Overview of the density, mean nearest-neighbour distance and minimum direct gap of crystals of four elements

This table gives the density, mean nearest-neighbour distance and minimum direct gap of 9 crystals of four elements. All values were calculated with PBE using CP2K 2026.2.

```
crystal	density (g/cm³)	mean nearest-neighbour distance (Å)	minimum direct gap (eV)
MgZnFeH6 (F-43m)	3.9	1.711	2.020
NaLaSeO (R3m)	4.7	2.643	2.043
Sr2NbGaO6 (P4/mmm)	5.5	2.127	1.429
Ba2ClOF (Cmme)	4.2	2.724	3.200
MgZn3SeS3 (R3m)	3.7	2.391	1.488
LaMg2TaO6 (C2/m)	5.6	2.024	3.164
Ba2CaWS6 (I4/m)	4.5	2.583	0.469
TiSiSn2O8 (Cmm2)	5.6	1.904	1.869
GaInCdO4 (R3m)	6.4	2.073	0.537
```

For these crystals, knowing the density says little about the minimum direct gap. Although their densities are almost equal, at 5.5 g/cm³ for Sr2NbGaO6 and 5.6 g/cm³ for LaMg2TaO6, the minimum direct gap differs clearly: 1.429 eV against 3.164 eV. The minimum direct gap ranges from 0.469 eV for Ba2CaWS6 to 3.200 eV for Ba2ClOF. PBE usually gives volumes slightly larger than measured, and so densities slightly too low. Whether all of these crystals can be prepared is not something these calculations show. Several exist only as hypothetical structures.